# Table of lattice parameter b and lattice parameter a for crystals of space group C222 that contain oxygen

This table gathers calculated lattice parameter b and lattice parameter a for 9 crystals of space group C222 that contain oxygen. The calculations were done in SevenNet 0.13.0 with SevenNet-l3i5+D3(BJ).

| crystal | b (Å) | a (Å) |
|---|---|---|
| ZrSi3O8 | 8.997 | 5.15 |
| Si2GeO6 | 9.046 | 5.14 |
| TiSi2O6 | 9.437 | 5.15 |
| ZrGe3O8 | 9.613 | 5.39 |
| Ti2GeO6 | 9.722 | 5.66 |
| ZrTi3O8 | 9.958 | 5.44 |
| ZrHfTi2O8 | 10.157 | 5.53 |
| ZrHfTiSnO8 | 10.403 | 5.59 |
| ZrHf3O8 | 10.569 | 5.67 |

The lattice parameter b and the lattice parameter a mostly rise together here. Not every pair fits. ZrHfTi2O8 has a lattice parameter b of 10.157 Å and Ti2GeO6 one of 9.722 Å, so the lattice parameter b of ZrHfTi2O8 is larger, but the lattice parameter a of ZrHfTi2O8 is smaller: 5.53 Å, compared with 5.66 Å for Ti2GeO6. The largest lattice parameter a belongs to ZrHf3O8 (5.67 Å). The smallest lattice parameter a belongs to Si2GeO6 (5.14 Å).